Crystals of two elements: calculated elastic constant C12, volume per atom and static permittivity

We report the elastic constant C12, volume per atom and static permittivity of 6 crystals of two elements, calculated at the PBE level with VASP. The mean atomic mass is not a calculated result but follows directly from the formula.

```
crystal,C12 (GPa),volume per atom (Å³),mean atomic mass (u),static relative permittivity
RbI (CsCl type),3.73,45.23,106.2,9.57
CaCl2 (fluorite),15.11,25.61,37.0,11.03
MgS (zinc blende),48.58,23.05,28.2,6.71
Ba2O3 (I4_1md),20.43,19.76,64.5,21.47
BeS (wurtzite),52.83,14.52,20.5,7.28
CdF2 (fluorite),60.22,13.80,50.1,9.07
```

Among these crystals, CdF2 has the highest elastic constant C12 (60.22 GPa) and RbI the lowest (3.73 GPa). As a general tendency, the elastic constant C12 is lower in crystals whose volume per atom is larger. The trend does not hold for MgS and Ba2O3. Although MgS has the larger volume per atom (23.05 Å³ versus 19.76 Å³), its elastic constant C12 of 48.58 GPa is higher than the 20.43 GPa of Ba2O3.